This table summarizes calculated values of maximum atomic spin moment, volume per atom and formation energy for 8 crystals of three elements. Each value comes from rVV10, as implemented in the unnamed code.

```
crystal           max. spin moment of an atom (μB)  volume per atom (Å³)  formation energy (eV/atom)
Mn2PI (P3m1)                                  3.46                24.252                       -0.10
CoPd5I2 (I4/mmm)                              2.33                20.796                       -0.12
Re2SeS3 (P3m1)                                0.24                18.945                       -0.28
CrCo2S4 (P-42m)                               0.75                18.992                       -0.57
NbFeS4 (P-6m2)                                1.61                18.450                       -0.75
Zr2MoSe6 (C2/m)                               0.95                24.244                       -0.95
Ga2Fe2O5 (P-3m1)                              3.60                11.416                       -1.50
TiV3O8 (P2/m)                                 0.93                10.249                       -2.71
```

A larger volume per atom generally goes along with a higher formation energy in this set. An example of an exception is provided by Zr2MoSe6 and Re2SeS3. The volume per atom is larger for Zr2MoSe6 (24.244 Å³) than for Re2SeS3 (18.945 Å³), but the formation energy is lower for Zr2MoSe6, at -0.95 eV/atom against -0.28 eV/atom. The largest volume per atom in the table belongs to Mn2PI (24.252 Å³), and the smallest to TiV3O8 (10.249 Å³).